A survey of outward shift of the neighbours, defect formation energy, maximum shift of a host atom and gap between filled and empty levels in point defects in crystals that contain copper

For 8 point defects in crystals that contain copper we collect here the outward shift of the neighbours, defect formation energy, maximum shift of a host atom and gap between filled and empty levels, obtained from calculations with r2SCAN+D3(BJ)-ATM in the unnamed code.

| crystal | crystal structure | defect | mean outward shift of neighbours (Å) | defect formation energy (eV) | max. shift of a host atom (Å) | gap between filled and empty levels (eV) |
|---|---|---|---|---|---|---|
| GaCuSiSe4 | I-4 | Si vacancy, cell of 34 atoms | -0.48 | 2.793 | 0.77 | 1.20 |
| CsCuC2 | P4_2/mmc | C vacancy, cell of 31 atoms | -0.60 | 3.849 | 0.60 | 1.46 |
| CuGeF6 | P-1 | Cu-on-Ge antisite, cell of 32 atoms | 0.11 | 5.931 | 0.28 | 0.00 |
| CuAgBr2 | P-4m2 | Ag-on-Cu antisite, cell of 32 atoms | 0.24 | -0.158 | 0.24 | 0.79 |
| ScGaCu2O4 | P-3m1 | Sc-on-Cu antisite, cell of 32 atoms | 0.12 | -1.260 | 0.13 | 0.50 |
| Cu4SnP10 | R3m | Cu vacancy (3-fold site), cell of 29 atoms | -0.09 | 1.565 | 0.11 | 0.00 |
| Ga3InCu4O8 | P2/m | Cu vacancy (site 1 of 2), cell of 31 atoms | 0.05 | 1.256 | 0.09 | 0.00 |
| GaCuO2 | R-3m | Cu vacancy, cell of 27 atoms | 0.03 | 1.251 | 0.07 | 0.00 |

Averaged over the 3 crystals that contain oxygen, the gap between filled and empty levels is 0.17 eV, compared with 0.69 eV for the remaining ones. As a rule, crystals with a larger gap between filled and empty levels also tend to have a larger maximum shift of a host atom, though the tendency is not strict. The tendency breaks down for the Sc-on-Cu antisite in ScGaCu2O4 and the Cu-on-Ge antisite in CuGeF6: the Sc-on-Cu antisite in ScGaCu2O4 has the larger gap between filled and empty levels of the two (0.50 eV against 0.00 eV), yet its maximum shift of a host atom (0.13 Å) is smaller than that of the Cu-on-Ge antisite in CuGeF6 (0.28 Å).